Calculations with PBEsol in Quantum ESPRESSO provided the lattice parameter c and volume per atom of the 6 crystals of space group C222 that contain selenium listed here.

| crystal | c (Å) | volume per atom (Å³) |
|---|---|---|
| Al4Cu2AsPSe4 | 5.54 | 21.375 |
| Ga4Cu2AsPSe4 | 5.54 | 21.424 |
| Sc4Cu2AsPSe4 | 5.85 | 24.407 |
| In4Cu2AsPSe4 | 5.87 | 24.919 |
| Ge2BiSb3Se8 | 8.02 | 25.753 |
| AlSi2Se6 | 7.68 | 32.259 |

The lattice parameter c and the volume per atom tend to rise together: a larger lattice parameter c usually comes with a larger volume per atom. Ge2BiSb3Se8 does not follow this tendency: its lattice parameter c is larger than that of AlSi2Se6 (8.02 Å compared with 7.68 Å), yet its volume per atom is smaller (25.753 Å³ compared with 32.259 Å³).